### Crystals of space group P4/mmm: elastic constant C44, volume per atom, elastic constant C12 and transverse speed of sound

Here 7 crystals of space group P4/mmm appear with their elastic constant C44, volume per atom, elastic constant C12 and transverse speed of sound, each computed with SevenNet-l3i5 using SevenNet.

```
crystal,C44 (GPa),volume per atom (Å³),C12 (GPa),transverse speed of sound (km/s)
Ga2Ru,40,17.08,45,2.39
GeSnS2,16,22.70,64,2.44
ScAlN2,169,10.20,85,5.85
Sr2TaFeO6,77,13.08,89,3.68
Sr2Ti2O5,52,13.43,126,3.66
SrHfAl2O6,123,10.20,147,4.12
HfV3N4,16,9.56,389,2.59
```

The table shows a tendency for the elastic constant C44 to increase with the transverse speed of sound. HfV3N4 and Ga2Ru go against this tendency: HfV3N4 has the higher transverse speed of sound (2.59 km/s against 2.39 km/s), yet its elastic constant C44 is lower (16 GPa against 40 GPa). Ga2Ru shows the lowest transverse speed of sound, 2.39 km/s, and ScAlN2 the highest, 5.85 km/s.